The band gaps of 15 crystals that contain rubidium appear in the table that follows. They come from calculations with PBE, carried out in Elk. Before these calculations were made, each structure was relaxed using PBEsol. The mean atomic mass column is obtained from the formula alone, not from the computed results.

| crystal | mean atomic mass (u) | band gap (eV) |
|---|---|---|
| Rb2S (P6_3/mmc) | 67.7 | 2.2 |
| Rb2Se (antifluorite) | 83.3 | 1.9 |
| Rb2Pd3S4 (Fmmm) | 68.7 | 1.1 |
| Rb2PtH6 (Fm-3m) | 41.3 | 4.1 |
| RbYCdN2 (P-4m2) | 63.0 | 0.2 |
| RbAu3Se2 (P-3m1) | 139.1 | 1.2 |
| RbLiAu2 (P4/mmm) | 121.6 | 0.0 |
| Rb2LiInCl6 (Fm-3m) | 50.5 | 3.0 |
| CsRbPtI6 (F-43m) | 130.5 | 0.4 |
| RbSnI3 (cubic perovskite) | 117.0 | 0.2 |
| CsRbH2 (R-3m) | 55.1 | 2.5 |
| RbCl (CsCl type) | 60.5 | 5.2 |
| CsRbZrI3Br3 (C2) | 103.3 | 1.9 |
| CsRbLiInCl6 (F-43m) | 55.3 | 3.0 |
| Rb2CaHfSe4 (C2/m) | 88.2 | 1.0 |

As a general tendency, where the mean atomic mass is higher, the band gap is smaller. Compare CsRbZrI3Br3 with RbYCdN2: CsRbZrI3Br3 has the higher mean atomic mass, 103.3 u as against 63.0 u, and yet its band gap (1.9 eV) is larger than that of RbYCdN2 (0.2 eV). One should expect band gaps from PBE to be somewhat smaller than those found by measurement.